**The longitudinal speed of sound, linear thermal expansion coefficient at 300 K and minimum direct gap of crystals that contain cadmium**

This table collects 11 crystals that contain cadmium together with their longitudinal speed of sound, linear thermal expansion coefficient at 300 K and minimum direct gap. The values come from calculations with PBEsol, run in Quantum ESPRESSO.

\begin{tabular}{lrrr}
\hline
crystal & longitudinal speed of sound (km/s) & linear thermal expansion at 300 K (×10⁻⁶/K) & minimum direct gap (eV) \\
\hline
BaCd2As2 (P-3m1) & 3.8 & 14.08 & 0.242 \\
CdSnF6 (R-3) & 2.7 & 29.58 & 3.912 \\
In2CdSe4 (I-4) & 3.0 & 9.23 & 0.832 \\
Ga2CdSe4 (I-4) & 3.5 & 8.61 & 1.351 \\
CdPtF6 (R-3) & 2.8 & 16.00 & 2.190 \\
MgCdSeS (P3m1) & 4.3 & 3.88 & 1.604 \\
CdSO4 (Cmcm) & 4.7 & 6.92 & 3.366 \\
BaCd2P2 (P-3m1) & 4.3 & 13.02 & 0.785 \\
Zn3CdTe4 (P-43m) & 3.6 & 7.57 & 1.013 \\
CdSiAsP (I2\_12\_12\_1) & 5.2 & 4.46 & 1.103 \\
ZnCdSe2 (P3m1) & 3.9 & 5.51 & 0.626 \\
\hline
\end{tabular}

The longitudinal speed of sound runs from 2.7 km/s for CdSnF6 up to 5.2 km/s for CdSiAsP. The linear thermal expansion coefficient at 300 K and the longitudinal speed of sound tend to move in opposite directions: where the linear thermal expansion coefficient at 300 K is larger, the longitudinal speed of sound is mostly lower. The trend is not followed by BaCd2P2 and Zn3CdTe4. The linear thermal expansion coefficient at 300 K of BaCd2P2 is larger (13.02 ×10⁻⁶/K, against 7.57 ×10⁻⁶/K for Zn3CdTe4), while the longitudinal speed of sound of BaCd2P2, at 4.3 km/s, is higher than the 3.6 km/s of Zn3CdTe4.